### Calculated density of states near the Fermi level, degree of spin polarisation near the Fermi level and Fermi velocity of crystals that contain nickel

I calculated the density of states near the Fermi level, degree of spin polarisation near the Fermi level and Fermi velocity of 8 crystals that contain nickel with PBE, using ABINIT 10.8.3, and put the results in the table below. The average atomic mass is fixed by the formula, so it doesn't depend on the calculations.

```
crystal            DOS within 0.2 eV of the Fermi level (states/eV per atom)  degree of spin polarisation (%)  mean Fermi velocity (×10⁵ m/s)  mean atomic mass (u)
NiO (rock salt)                                                         0.60                              5.8                           2.962                 37.35
CoNiRu2 (P-6m2)                                                         1.11                              7.5                           3.363                 79.94
AlNi2Ag (P3m1)                                                          0.96                             34.0                           2.566                 63.06
NiAg (R-3m)                                                             1.04                             51.7                           3.100                 83.28
AlCoNiIr (F-43m)                                                        0.80                             58.6                           2.493                 84.21
Fe2Ni (CdI2 type)                                                       0.95                             67.2                           3.084                 56.79
NiPt (WC type)                                                          1.77                             75.5                           2.424                126.89
NiPd (WC type)                                                          2.03                             82.7                           2.073                 82.56
```

- In general, the Fermi velocity goes down as the degree of spin polarisation near the Fermi level goes up. Where the degree of spin polarisation near the Fermi level is higher, the Fermi velocity tends to be lower.
- I'd point to NiAg and NiO as one exception. The degree of spin polarisation near the Fermi level is 51.7 % for NiAg and 5.8 % for NiO, while the Fermi velocity is 3.100 ×10⁵ m/s for NiAg and 2.962 ×10⁵ m/s for NiO, so the Fermi velocity of NiAg is higher despite its higher degree of spin polarisation near the Fermi level.
- Of all the entries, NiPd comes out with the highest degree of spin polarisation near the Fermi level (82.7 %), while the lowest degree of spin polarisation near the Fermi level belongs to NiO (5.8 %).